# Data on Fermi velocity and maximum atomic spin moment for crystals of space group Imm2

Using VASP at the r2SCAN level, we calculated the Fermi velocity and maximum atomic spin moment of 10 crystals of space group Imm2. The table summarizes the results. Prior relaxation of the structures used PBEsol.

| crystal | mean Fermi velocity (×10⁵ m/s) | max. spin moment of an atom (μB) |
|---|---|---|
| FeNiPd | 4.46 | 3.2 |
| FeCoPt | 3.36 | 3.0 |
| CoNiPt | 3.80 | 2.0 |
| CoNiCu | 2.95 | 1.9 |
| Co3Pd | 3.62 | 1.9 |
| Co2NiCu | 3.27 | 1.9 |
| CoCuAg | 3.99 | 1.8 |
| Ni3Pd | 2.56 | 0.8 |
| ZrVN2 | 1.82 | 0.7 |
| HfVN2 | 1.84 | 0.7 |

Crystals with a larger maximum atomic spin moment tend to have a higher Fermi velocity as well. Compared with CoCuAg, FeCoPt has a larger maximum atomic spin moment, 3.0 μB against 1.8 μB, and nevertheless a lower Fermi velocity, 3.36 ×10⁵ m/s against 3.99 ×10⁵ m/s. For the 6 crystals that contain cobalt, the Fermi velocity averages 3.50 ×10⁵ m/s, compared with 2.67 ×10⁵ m/s for the rest.